### Maximum zone-centre phonon frequency without LO shift, band gap, volume per atom and minimum optical phonon frequency computed for crystals of two elements

This table contains calculated values of maximum zone-centre phonon frequency without LO shift, band gap, volume per atom and minimum optical phonon frequency for 10 crystals of two elements. The calculations used vdW-DF3-opt1 and were carried out in Quantum ESPRESSO 7.5.

| crystal | structure | max. phonon at Γ, no LO shift (cm⁻¹) | band gap (eV) | volume per atom (Å³) | min. optical phonon at Γ (cm⁻¹) |
|---|---|---|---|---|---|
| WO3 | P4/nmm | 1037.16 | 0.6 | 14.0 | -158.70 |
| SiTe2 | Ibam | 391.74 | 0.0 | 32.8 | 48.26 |
| InN | wurtzite | 561.13 | 0.0 | 15.6 | 83.86 |
| CaC2 | C2/m | 1894.64 | 2.1 | 15.6 | 94.34 |
| MgC2 | C2/m | 1908.20 | 2.3 | 11.9 | 154.48 |
| Pt2Si | antifluorite | 325.93 | 0.0 | 15.5 | 158.21 |
| Ti3Sn | Cu3Au type | 243.21 | 0.0 | 17.4 | 160.52 |
| Pd2Si | antifluorite | 317.85 | 0.0 | 15.3 | 187.20 |
| CaF2 | fluorite | 328.03 | 7.2 | 13.2 | 261.68 |
| SiO2 | Pa-3 | 804.11 | 4.3 | 7.4 | 324.41 |

In general, where the band gap is larger, the volume per atom is smaller. The tendency does not hold for CaC2 compared with Pd2Si. Although the band gap of CaC2 is larger (2.1 eV against 0.0 eV), its volume per atom, 15.6 Å³, is larger than the 15.3 Å³ of Pd2Si. Negative entries in the phonon table denote imaginary frequencies. Their presence indicates that the structure is not stable in this form.